**Bulk modulus, mean nearest-neighbour distance, formation energy and shear modulus of crystals of space group Immm that contain platinum**

For 10 crystals of space group Immm that contain platinum, the table reports the bulk modulus, mean nearest-neighbour distance, formation energy and shear modulus. These are calculated values: UPET was used with PET-OMat-S throughout.

```
crystal      bulk modulus (GPa)  mean nearest-neighbour distance (Å)  formation energy (eV/atom)  shear modulus (GPa)
Al6Co2Pt                  119.0                               2.4619                       −0.50                 35.1
Co2PtSi6                  166.7                               2.3445                       −0.46                 46.9
Pd2Pt4Si2Ge               171.8                               2.4844                       −0.61                 50.1
Fe2CoPt                   177.0                               2.4766                       −0.05                 56.6
Al3CoPtRh                 180.7                               2.5429                       −0.86                 69.2
MnCoNi5Pt                 180.8                               2.5047                       −0.09                 88.2
MnFeNiPt5                 170.4                               2.7267                       −0.27                 90.0
Pt4Ru                     248.9                               2.7337                        0.00                 90.2
FeCoNi5Pt                 195.6                               2.5349                       −0.06                 93.3
VPt2                      233.0                               2.7047                       −0.56                108.1
```

As a general tendency, the mean nearest-neighbour distance is larger where the shear modulus is higher. Compare FeCoNi5Pt with MnFeNiPt5. Although FeCoNi5Pt has the higher shear modulus (93.3 GPa, against 90.0 GPa for MnFeNiPt5), its mean nearest-neighbour distance of 2.5349 Å is smaller than the 2.7267 Å of MnFeNiPt5.